# Computed formation energy, density and volume per atom of some crystals that contain lead

Here we compare 11 crystals that contain lead by their formation energy, density and volume per atom. The values are not measured but calculated, with MACE-MPA-0 in MACE.

| crystal | structure | formation energy (eV/atom) | density (g/cm³) | volume per atom (Å³) |
|---|---|---|---|---|
| ThPb | R-3m | -0.2049 | 12.05 | 30.3 |
| SnPbO3 | Pnma | -1.5408 | 8.86 | 14.0 |
| GePb | I-4m2 | 0.2720 | 8.86 | 26.2 |
| Cd3Pb | R-3m | 0.0367 | 8.69 | 26.0 |
| LaPb2PO6 | Fm-3m | -2.0873 | 8.25 | 13.7 |
| CaHf2PbO6 | Pmm2 | -3.0925 | 8.11 | 14.3 |
| RuPbO4 | P-42_1m | -1.0844 | 7.94 | 13.0 |
| SrLa4PbO8 | Amm2 | -3.0599 | 6.48 | 17.9 |
| RuPbSe4 | Cmmm | -0.0416 | 6.31 | 27.4 |
| BaAl2SiPb | P3m1 | -0.1669 | 5.12 | 27.7 |
| Zn4PbSeS4 | R3m | -0.6671 | 4.79 | 23.4 |

There is a tendency for volume per atom and formation energy to go together: a larger volume per atom generally comes with a higher formation energy. Not every pair fits, however. For ThPb and GePb the volume per atom is 30.3 Å³ and 26.2 Å³, and the formation energy is -0.2049 eV/atom and 0.2720 eV/atom, so the larger volume per atom here goes with the lower formation energy. A similar departure is seen with CaHf2PbO6 and RuPbO4. The volume per atom of CaHf2PbO6 is larger than that of RuPbO4, 14.3 Å³ against 13.0 Å³, but its formation energy, -3.0925 eV/atom, is lower than that of RuPbO4, which is -1.0844 eV/atom.